# Density, formation energy and volume per atom of crystals that contain magnesium

The table lists the density, formation energy and volume per atom of 14 crystals that contain magnesium, calculated with PET-OMAD-S in UPET 0.3.1. Values of the mean atomic mass follow from the composition and were not obtained from the calculations.

| crystal | structure | density (g/cm³) | mean atomic mass (u) | formation energy (eV/atom) | volume per atom (Å³) |
|---|---|---|---|---|---|
| MgAl2C2 | P-3m1 | 3.0 | 20 | -0.0818 | 11.3 |
| MgN2 | I4/mmm | 3.0 | 17 | 0.0470 | 9.6 |
| MgZn2S3 | Pmn2_1 | 3.4 | 42 | -1.0172 | 20.3 |
| MgCd2S3 | I-4m2 | 4.0 | 58 | -0.8953 | 24.0 |
| MgZnSi2N4 | Pc | 4.0 | 25 | -1.1236 | 10.5 |
| MgCu2SnS4 | I-4 | 4.1 | 50 | -0.6318 | 20.2 |
| Ba2MgN2 | I4/mmm | 4.6 | 65 | -0.4279 | 23.4 |
| MgGeTe3 | Pm | 5.5 | 96 | -0.2751 | 28.9 |
| Mg2PbSe2S | P-3m1 | 5.6 | 74 | -1.0393 | 21.9 |
| MgAu2SnS4 | I-4 | 6.0 | 83 | -0.4053 | 23.0 |
| MgZn3Hg2Te6 | Cm | 6.2 | 116 | -0.3663 | 31.0 |
| MgHg4Te5 | I-4m2 | 7.1 | 146 | -0.2674 | 34.4 |
| MgSnPb4Se6 | P2/m | 7.5 | 120 | -0.6191 | 26.7 |
| MgAgPdSn | F-43m | 8.5 | 89 | -0.4210 | 17.4 |

The largest volume per atom in the table is that of MgHg4Te5, 34.4 Å³, and the smallest is that of MgN2, 9.6 Å³. For most crystals in the table, a higher mean atomic mass corresponds to a larger volume per atom. The trend is broken by MgAgPdSn and MgCd2S3. With 89 u, MgAgPdSn has a higher mean atomic mass than MgCd2S3 with 58 u, but the volume per atom of MgAgPdSn (17.4 Å³) is smaller than that of MgCd2S3 (24.0 Å³). Separating the 3 crystals that contain tellurium from the others gives mean volumes per atom of 31.4 Å³ and 18.9 Å³, respectively.